The table below lists the mean nearest-neighbour distance and formation energy of 14 crystals of space group P3m1, calculated at the PBE level with GPAW. The mean atomic mass requires no calculation, as it is fixed by the chemical formula.

| crystal | mean atomic mass (u) | mean nearest-neighbour distance (Å) | formation energy (eV/atom) |
|---|---|---|---|
| ZnCdO2 | 52 | 2.045 | −1.1639 |
| Al3InN4 | 31 | 1.929 | −0.8928 |
| HfTaNbC3 | 81 | 2.254 | −0.7823 |
| ZrNbSnS6 | 55 | 2.556 | −0.7527 |
| Al3SbN2 | 38 | 2.052 | −0.6926 |
| TiWC | 81 | 2.122 | −0.4978 |
| Ti3Al2Mo3C4 | 44 | 2.229 | −0.4957 |
| Hg2BiBr | 173 | 2.919 | −0.1346 |
| GaInSb2 | 107 | 2.757 | −0.1219 |
| SiGe11 | 69 | 2.476 | 0.0253 |
| SiGe4Sn3 | 84 | 2.584 | 0.1140 |
| Pb3As4P2I4 | 115 | 2.549 | 0.1275 |
| TaCoMo | 112 | 2.673 | 0.1560 |
| TiSi4SnC4 | 33 | 1.987 | 0.2341 |

Across the table, the mean nearest-neighbour distance generally follows the mean atomic mass: where the mean atomic mass is higher, the mean nearest-neighbour distance is usually larger too. For HfTaNbC3 and ZrNbSnS6 the tendency does not hold. With 81 u, the mean atomic mass of HfTaNbC3 is higher than the 55 u of ZrNbSnS6, yet its mean nearest-neighbour distance, 2.254 Å, is smaller than 2.556 Å.

A further exception concerns Pb3As4P2I4 and GaInSb2: although Pb3As4P2I4 has the higher mean atomic mass (115 u against 107 u), its mean nearest-neighbour distance of 2.549 Å is smaller than the 2.757 Å found for GaInSb2. Of all entries, Hg2BiBr shows the largest mean nearest-neighbour distance, 2.919 Å, and Al3InN4 the smallest, 1.929 Å.